Outward shift of the neighbours and density of states near the Fermi level of point defects in crystals that contain vanadium

This table gathers 20 point defects in crystals that contain vanadium and gives the outward shift of the neighbours and density of states near the Fermi level of each, as PBE predicts them in the unnamed plane-wave code.

<table>
<tr><th>crystal</th><th>crystal structure</th><th>defect</th><th>mean outward shift of neighbours (Å)</th><th>DOS within 0.4 eV of the Fermi level (states/eV per atom)</th></tr>
<tr><td>TiVSi2</td><td>Pmmm</td><td>Ti vacancy, cell of 31 atoms</td><td>−0.08</td><td>0.7</td></tr>
<tr><td>V3Mn3Ga2N2</td><td>P-4m2</td><td>Mn-on-Ga antisite (next to 4 Mn and 8 V), cell of 40 atoms</td><td>−0.06</td><td>0.9</td></tr>
<tr><td>V2O3</td><td>R-3c</td><td>O vacancy, cell of 39 atoms</td><td>−0.05</td><td>0.9</td></tr>
<tr><td>VW2N3</td><td>Amm2</td><td>N vacancy (next to 6 W), cell of 29 atoms</td><td>−0.03</td><td>0.4</td></tr>
<tr><td>TaV4Cr</td><td>F-43m</td><td>Cr-on-V antisite, cell of 24 atoms</td><td>−0.03</td><td>0.7</td></tr>
<tr><td>V5Si3</td><td>P6_3/mcm</td><td>V vacancy (15-fold site), cell of 31 atoms</td><td>0.00</td><td>0.8</td></tr>
<tr><td>VNi3</td><td>I4/mmm</td><td>Ni-on-V antisite, cell of 36 atoms</td><td>0.00</td><td>1.0</td></tr>
<tr><td>TiVCo2Si2</td><td>Pmn2_1</td><td>Ti-on-V antisite, cell of 24 atoms</td><td>0.01</td><td>0.8</td></tr>
<tr><td>TiV3O8</td><td>Cm</td><td>Ti-on-V antisite (6-fold site), cell of 36 atoms</td><td>0.02</td><td>0.4</td></tr>
<tr><td>V2CoNiSi2</td><td>P-4m2</td><td>Si-on-Ni antisite, cell of 24 atoms</td><td>0.02</td><td>0.8</td></tr>
<tr><td>NbVN2</td><td>Pmm2</td><td>N vacancy (next to 2 Nb and 4 V), cell of 31 atoms</td><td>0.04</td><td>0.3</td></tr>
<tr><td>Nb2V2CN3</td><td>Cm</td><td>N vacancy (next to 2 Nb and 4 V), cell of 31 atoms</td><td>0.04</td><td>0.5</td></tr>
<tr><td>TaNb2VC3</td><td>R3m</td><td>Ta vacancy, cell of 27 atoms</td><td>0.05</td><td>0.5</td></tr>
<tr><td>Ta2VN3</td><td>P3</td><td>V vacancy (3-fold site), cell of 35 atoms</td><td>0.06</td><td>0.3</td></tr>
<tr><td>V2AlO4</td><td>I4_1/amd</td><td>V vacancy, cell of 27 atoms</td><td>0.10</td><td>0.5</td></tr>
<tr><td>TiVO4</td><td>Pc</td><td>Ti vacancy, cell of 35 atoms</td><td>0.13</td><td>0.2</td></tr>
<tr><td>Ti2VWO8</td><td>Cmm2</td><td>Ti vacancy (site 1 of 2), cell of 23 atoms</td><td>0.13</td><td>0.2</td></tr>
<tr><td>NbVO4</td><td>Pmma</td><td>V vacancy, cell of 23 atoms</td><td>0.22</td><td>0.2</td></tr>
<tr><td>V2Si3C5</td><td>P3m1</td><td>Si vacancy (site 2 of 3), cell of 39 atoms</td><td>0.25</td><td>0.4</td></tr>
<tr><td>Ca3VAs2C</td><td>P-6m2</td><td>V vacancy, cell of 27 atoms</td><td>0.36</td><td>0.6</td></tr>
</table>

The table shows an opposing tendency: a higher density of states near the Fermi level usually goes with a smaller outward shift of the neighbours. The trend does not hold for the V vacancy in Ca3VAs2C and the N vacancy in NbVN2. The density of states near the Fermi level of the V vacancy in Ca3VAs2C (0.6 states/eV per atom) exceeds that of the N vacancy in NbVN2 (0.3 states/eV per atom), while the outward shift of the neighbours of the V vacancy in Ca3VAs2C (0.36 Å) is larger than the 0.04 Å of the N vacancy in NbVN2. Compare the Ni-on-V antisite in VNi3 with the Ti vacancy in TiVSi2 and the rule fails again. The density of states near the Fermi level is higher for the Ni-on-V antisite in VNi3, 1.0 states/eV per atom rather than 0.7 states/eV per atom. The outward shift of the neighbours, however, is larger for the Ni-on-V antisite in VNi3: 0.00 Å, where the Ti vacancy in TiVSi2 has −0.08 Å. The mean outward shift of the neighbours reaches 0.17 Å in the 4 crystals that contain carbon and 0.03 Å in the remaining crystals. The V vacancy in Ca3VAs2C has the largest outward shift of the neighbours in the table, 0.36 Å, while the Ti vacancy in TiVSi2 has the smallest, −0.08 Å.